**A table of Poisson's ratio, Young's modulus, formation energy and elastic constant C11 for crystals that contain oxygen**

Here we look at 14 crystals that contain oxygen. For each of them the table gives the Poisson's ratio, Young's modulus, formation energy and elastic constant C11, calculated with MACE-MPA-0+D3(BJ) in MACE.

```
crystal               Poisson's ratio  Young's modulus (GPa)  formation energy (eV/atom)  C11 (GPa)
Al4As3PO16 (I-4)                 0.14                  42.42                     -2.3109       36.9
NaTaO3 (R-3)                     0.27                 113.95                     -2.8297      207.0
KLaHf2O6 (P4/mmm)                0.28                 235.80                     -3.5357      325.5
LuYO3 (R32)                      0.30                 180.61                     -3.8291      270.4
ScGaO3 (R3c)                     0.31                 205.45                     -2.8914      319.5
Zn3H4O5 (P-3m1)                  0.32                  73.77                     -1.3280      142.2
ZrHfGe2O8 (I-4m2)                0.33                 209.55                     -2.7760      352.3
Sc4ZnCdO8 (F-43m)                0.33                 157.30                     -3.0720      206.9
LiBrO3 (R3m)                     0.34                  21.51                     -0.7917       56.3
LaNbSi2O8 (I-4m2)                0.35                 159.84                     -2.9742      300.8
ScInO3 (R-3c)                    0.35                 129.06                     -2.6486      251.4
Sc2GaInO6 (P-3m1)                0.37                 121.09                     -2.7027      230.4
Na2ScH4ClO4 (P4/nmm)             0.37                  22.51                     -1.8919       31.3
ZrSiO4 (F-43m)                   0.43                  41.81                     -3.0084      112.8
```

There is a tendency in the table for the Young's modulus to be lower where the formation energy is higher. ScInO3 and ZrSiO4 are one example that goes against this tendency. ScInO3 has the higher formation energy (-2.6486 eV/atom against -3.0084 eV/atom), but its Young's modulus is higher: 129.06 GPa against 41.81 GPa. Among the crystals in the table, LiBrO3 has the highest formation energy (-0.7917 eV/atom), and LuYO3 has the lowest formation energy (-3.8291 eV/atom). A similar formation energy does not mean a similar Young's modulus. LaNbSi2O8 (-2.9742 eV/atom) and ZrSiO4 (-3.0084 eV/atom) show this, with Young's moduli of 159.84 GPa and 41.81 GPa.

Whether all of these crystals can be made is a question that calculations of this kind leave open, and some of them exist only on paper.